**Elastic constant C44, elastic constant C12 and lattice parameter a across crystals with the cubic Laves structure**

Calculations with PET-OMAD-S in UPET gave the elastic constant C44, elastic constant C12 and lattice parameter a listed here. The table holds 8 crystals with the cubic Laves structure.

```
crystal  C44 (GPa)  C12 (GPa)  a (Å)
ZrV2          0.51        126   7.25
MgAl2        19.16         56   7.64
CaAl2        36.07         30   7.95
CsBi2        12.88         20   9.62
SrAl2        35.37         25   8.19
BaPt2        50.35         89   7.91
LuAl2        54.79         43   7.67
LaPt2        66.52        116   7.78
```

The highest elastic constant C12 in the table belongs to ZrV2. The lowest belongs to CsBi2. Sort the crystals by lattice parameter a. The elastic constant C12 then mostly falls along the list. So a larger lattice parameter a tends to go with a lower elastic constant C12. Compare BaPt2 with LuAl2. BaPt2 has the larger lattice parameter a: 7.91 Å against 7.67 Å. Its elastic constant C12 is higher, though: 89 GPa against 43 GPa. Consider the 4 crystals that contain aluminium. On average their elastic constant C12 is 38 GPa. The remaining crystals average 88 GPa.